## Density and volume per atom of crystals of space group P4/nmm that contain tellurium

For this report, 9 crystals of space group P4/nmm that contain tellurium were studied. Their density and volume per atom, as calculated with PBE in VASP, are shown in the table. The mean atomic mass does not come from the calculations, since it is fixed by the chemical formula.

```
crystal  density (g/cm³)  mean atomic mass (u)  volume per atom (Å³)
Zn3BeTe             5.17                    67                 21.37
TiTe2               6.63                   101                 25.29
Te2O                5.60                    90                 26.80
AsTe2               6.22                   110                 29.37
Sn3Te2              6.50                   122                 31.22
ZnOsTe             11.13                   128                 19.05
Sn2Te               6.62                   122                 30.50
BiTe                8.29                   168                 33.69
Hf4Te              11.56                   168                 24.17
```

Among these crystals, the density is highest for Hf4Te (11.56 g/cm³) and lowest for Zn3BeTe (5.17 g/cm³). As a rough trend, the mean atomic mass is higher for crystals whose density is higher. TiTe2 and Sn3Te2 go against this tendency. TiTe2 has the higher density of the two (6.63 g/cm³ against 6.50 g/cm³), but its mean atomic mass (101 u) is lower than that of Sn3Te2 (122 u). To obtain the density, the mean atomic mass in u is divided by the volume per atom in Å³, and the quotient is multiplied by 1.6605 to give g/cm³.